Sheets that contain selenium: mean nearest-neighbour distance, layer spacing and interlayer binding energy

Given below are mean nearest-neighbour distance, layer spacing and interlayer binding energy of 11 sheets that contain selenium, as calculated with LDA using VASP.

| crystal | form | mean nearest-neighbour distance (Å) | layer spacing (Å) | binding energy of the two layers (J/m²) |
|---|---|---|---|---|
| GaSe | turned 180°, Se over Se | 2.42 | 8.55 | 0.0660 |
| Bi2Te2Se | turned 180°, Te over Se | 2.99 | 10.95 | 0.1056 |
| Sb2TeSe2 | parallel, Se over Se | 2.85 | 10.53 | 0.1149 |
| WSe2 | turned 180°, Se over a hollow | 2.51 | 6.57 | 0.1509 |
| NbSeS | turned 180°, Se over S | 2.50 | 6.56 | 0.1535 |
| WSeS | turned 180°, S over a hollow | 2.43 | 6.38 | 0.1540 |
| NbSe2 | parallel, Se over Se | 2.58 | 6.72 | 0.1580 |
| MoSe2 | turned 180°, Se over a hollow | 2.51 | 6.48 | 0.1626 |
| ZrSeS | turned 180°, Se over Zr | 2.58 | 5.92 | 0.1798 |
| PtSe2 | turned 180°, Se over a deeper Se | 2.49 | 5.24 | 0.2684 |
| PbSe | parallel, Pb over a hollow | 2.79 | 3.96 | 0.3126 |

PbSe has the highest interlayer binding energy in the table, at 0.3126 J/m². GaSe has the lowest, at 0.0660 J/m². A tendency is seen: as the interlayer binding energy rises, the layer spacing mostly falls. Against this trend, the layer spacing of NbSe2 (6.72 Å) is larger than that of NbSeS (6.56 Å), even though the interlayer binding energy of NbSe2 (0.1580 J/m²) is higher than that of NbSeS (0.1535 J/m²).